The table lists the Young's modulus, elastic constant C33, maximum zone-centre phonon frequency without LO shift and minimum optical phonon frequency of 14 crystals of four elements, all calculated with HISS in the unnamed code.

```
crystal     structure  Young's modulus (GPa)  C33 (GPa)  max. phonon at Γ, no LO shift (cm⁻¹)  min. optical phonon at Γ (cm⁻¹)
Sr2NiCuSb2      P-6m2                  73.99         81                                   206                             62.2
Sr2NiCuAs2      P-6m2                  95.37        106                                   224                             77.2
Mg2GaAgTe4      I-42m                  42.52         55                                   263                             43.5
Sr2NiCuP2       P-6m2                 110.08        127                                   288                             95.7
Zn2AlAgTe4      I-42m                  59.39         70                                   324                             47.9
Zn2AlAuTe4      I-42m                  65.70         77                                   325                             40.2
NaZn2AlTe4      I-42m                  39.58         52                                   325                             45.6
Mg2AlAgSe4      I-42m                  51.02         66                                   368                             52.6
ZrTa2SiC4        P3m1                 189.30        281                                   752                             69.0
HfTa2SiC4        P3m1                 203.91        291                                   755                             67.8
Zn2SiSnO6          R3                 314.10        361                                   821                            109.5
HfZn2SiO6          R3                 306.99        300                                   841                             64.7
SiGeSn2O8       I-4m2                 246.99        476                                   998                            108.4
Ti2SiGeO8       I-4m2                 243.42        430                                  1022                            116.8
```

At the top of the Young's modulus range stands Zn2SiSnO6 with 314.10 GPa. At the bottom stands NaZn2AlTe4 with 39.58 GPa. In most pairs of crystals, the one with the higher Young's modulus also has the higher elastic constant C33. Zn2SiSnO6 and SiGeSn2O8 go against this tendency. Zn2SiSnO6 has the higher Young's modulus (314.10 GPa against 246.99 GPa), yet its elastic constant C33, 361 GPa, is lower than that of SiGeSn2O8, 476 GPa. A further exception is HfZn2SiO6: its Young's modulus of 306.99 GPa is higher than the 243.42 GPa of Ti2SiGeO8, yet its elastic constant C33 (300 GPa) is lower than that of Ti2SiGeO8 (430 GPa). Crystals that contain oxygen (4 in the table) reach a mean Young's modulus of 277.88 GPa, compared with 93.09 GPa for the rest.

Some of these crystals exist only on paper, and calculations like these cannot show which of them can be made.